# The maximum shift of a host atom and outward shift of the neighbours of point defects in crystals that contain aluminium

Calculations with VASP 6.6.1 at the PBEsol level furnish the maximum shift of a host atom and outward shift of the neighbours of the 8 point defects in crystals that contain aluminium collected in the following table.

| crystal | crystal structure | defect | max. shift of a host atom (Å) | mean outward shift of neighbours (Å) |
|---|---|---|---|---|
| Al7GaN8 | Cm | Al vacancy (site 2 of 7), cell of 31 atoms | 0.832 | 0.5 |
| AlInCdO4 | Imma | Al vacancy, cell of 27 atoms | 0.382 | 0.3 |
| ZrHfAl4C5 | R3m | C vacancy (site 5 of 5), cell of 32 atoms | 0.473 | 0.1 |
| InAlSb2 | I-42d | In-on-Sb antisite, cell of 32 atoms | 0.146 | 0.0 |
| AlGaInAs3 | Imm2 | Al-on-Ga antisite, cell of 30 atoms | 0.005 | 0.0 |
| AlGaRu2 | P4/mmm | Ru-on-Al antisite, cell of 32 atoms | 0.019 | 0.0 |
| TiAl4Mo | Amm2 | Ti vacancy, −1% biaxial strain in the (010) plane, cell of 35 atoms | 0.187 | 0.0 |
| AlGa5Sb6 | C222 | Al-on-Sb antisite (next to 1 Al and 3 Ga), cell of 24 atoms | 0.121 | -0.1 |

No crystal in the table exceeds the Al vacancy in Al7GaN8 in outward shift of the neighbours (0.5 Å), and none falls below the Al-on-Sb antisite in AlGa5Sb6 (-0.1 Å). In most cases, the crystal with the larger outward shift of the neighbours of a given pair is also the one with the larger maximum shift of a host atom. Compare the Al-on-Ga antisite in AlGaInAs3 with the Al-on-Sb antisite in AlGa5Sb6: the outward shift of the neighbours is larger for the Al-on-Ga antisite in AlGaInAs3 (0.0 Å, against -0.1 Å), whereas the maximum shift of a host atom is smaller (0.005 Å, against 0.121 Å).